We calculated the minimum direct gap, ionisation energy and electron affinity for 8 films with (11-20) faces using PBE in CP2K, and the results are gathered in the table. Be aware that the structures were not relaxed with the same method. The relaxation was done earlier with PBEsol.

```
crystal            crystal structure             film  minimum direct gap (eV)  ionisation energy (eV)  electron affinity (eV)
Li2NbBiO6(11-20)                 R-3            7.8 Å                    1.052                    7.12                     6.1
In3As2N(11-20)                  P3m1            6.0 Å                    0.636                    4.85                     4.5
GaAuTe2(11-20)                   R3m            8.9 Å                    0.636                    4.80                     4.3
Hg5Te2Se2S(11-20)                R3m            6.6 Å                    0.909                    5.07                     4.2
Sc2TeSeO(11-20)                  R3m            3.7 Å                    1.435                    5.55                     4.1
B2PN(11-20)                     P3m1            8.6 Å                    0.970                    4.73                     3.9
SrZnCdAs2(11-20)                P3m1            8.6 Å                    0.614                    3.93                     3.3
Si2GeSn(11-20)                  P3m1  8.1 Å, H-capped                    1.623                    4.44                     3.1
```

By and large, the ionisation energy and the electron affinity rise together here: where the ionisation energy is higher, the electron affinity is usually larger too. There are exceptions, Sc2TeSeO(11-20) among them. Its ionisation energy (5.55 eV) is higher than that of In3As2N(11-20) (4.85 eV), while its electron affinity (4.1 eV) is smaller than that of In3As2N(11-20) (4.5 eV). The highest ionisation energy in the table belongs to Li2NbBiO6(11-20), at 7.12 eV. At the other end, SrZnCdAs2(11-20) has the lowest ionisation energy, at 3.93 eV.